For 13 films with (0001) faces, the table reports the work function and density of states near the Fermi level, computed at the r2SCAN level in GPAW 26.7.0.

```
crystal,crystal structure,film,work function (eV),DOS within 0.2 eV of the Fermi level (states/eV per atom)
BaPb3(0001),R-3m,14.3 Å,3.20,0.477
Ti3Sn(0001),P6_3/mmc,7.0 Å,4.25,1.668
In(0001),hcp,7.9 Å,4.12,0.499
La(0001),hcp,6.0 Å,3.29,1.457
Sb(0001),R-3m,14.7 Å,4.24,0.095
Li(0001),hcp,20.0 Å,3.23,0.460
Li3Ga2(0001),R-3m,18.4 Å,4.32,0.352
Ti(0001),–,"12 Å, Ti at the surface",4.66,1.390
Sn(0001),P6_3/mmc,"22.7 Å, H-capped",4.48,0.019
Ti3Al2(0001),–,"12 Å, Al at the surface",4.52,0.668
Cu3Sn(0001),P6_3/mmc,4.2 Å,4.44,0.507
AgAu2Pd2(0001),–,"12 Å, Pd at the surface",5.19,0.523
Ir3W(0001),P6_3/mmc,6.6 Å,5.44,0.612
```

Values of the density of states near the Fermi level lie between 0.019 states/eV per atom, for Sn(0001), and 1.668 states/eV per atom, for Ti3Sn(0001). These data do not suggest a clear dependence of the density of states near the Fermi level on the work function. A similar work function does not imply a similar density of states near the Fermi level: Ti3Sn(0001) (4.25 eV, 1.668 states/eV per atom) and Sb(0001) (4.24 eV, 0.095 states/eV per atom) are an example. For the 3 crystals that contain titanium, the density of states near the Fermi level averages 1.242 states/eV per atom. The other crystals average 0.500 states/eV per atom.